# Calculated density and mean nearest-neighbour distance of crystals of space group P-6m2

Here you will find 10 crystals of space group P-6m2 with their density and mean nearest-neighbour distance, each value calculated using PET-OMat-S as implemented in UPET.

```
crystal     density (g/cm³)  mean nearest-neighbour distance (Å)
CoBC                    5.9                                 1.84
GaAlN2                  4.8                                 1.92
Sc3GaN4                 4.1                                 2.12
ZrNbC2                  6.8                                 2.32
Fe3Pd                   9.8                                 2.44
Pd2Ir2SiGe             13.3                                 2.54
KMoAsCl2                3.4                                 2.60
NiIr5                  20.1                                 2.66
Na6TeC                  2.2                                 2.74
RbIn6Au4                9.6                                 2.96
```

At 20.1 g/cm³, NiIr5 tops the table in density, while Na6TeC sits at the bottom with 2.2 g/cm³. There is no clear trend linking the density to the mean nearest-neighbour distance in this set.